**Calculated effective electron mass, effective hole mass and band gap of crystals of space group I-4m2**

The effective electron mass, effective hole mass and band gap given here for 8 crystals of space group I-4m2 are results of WC calculations run in FLEUR MaX-R8.1. Before these calculations, the structures were relaxed with PBEsol. The mean atomic mass is given by the composition and needs no calculation.

```
crystal     electron mass (mₑ)  hole mass (mₑ)  band gap (eV)  mean atomic mass (u)
AlGa2Sb2P                  0.2             0.1           0.42                 73.49
Ga3SbP2                    0.1             0.1           0.41                 65.48
ZnCd2Te2Se                 0.1             0.1           0.52                104.06
AlGa2SbP2                  0.1             0.2           0.45                 58.36
AlGa2As2P                  0.1             0.2           1.22                 57.87
AlB2PN2                    0.3             0.4           0.87                 17.93
YSc2InN4                   0.3             0.4           0.70                 43.71
Sc2AlN3                    0.7             4.3           2.03                 26.49
```

Most crystals with a larger effective hole mass also show a larger band gap. An exception appears when YSc2InN4 is compared with AlGa2As2P. With an effective hole mass of 0.4 mₑ against 0.2 mₑ, YSc2InN4 has the larger effective hole mass, while its band gap (0.70 eV) is smaller than that of AlGa2As2P (1.22 eV). The largest band gap in the table belongs to Sc2AlN3, at 2.03 eV, and the smallest to Ga3SbP2, at 0.41 eV. Crystals that contain antimony, 3 in number, have a mean band gap of 0.43 eV, while the rest average 1.07 eV.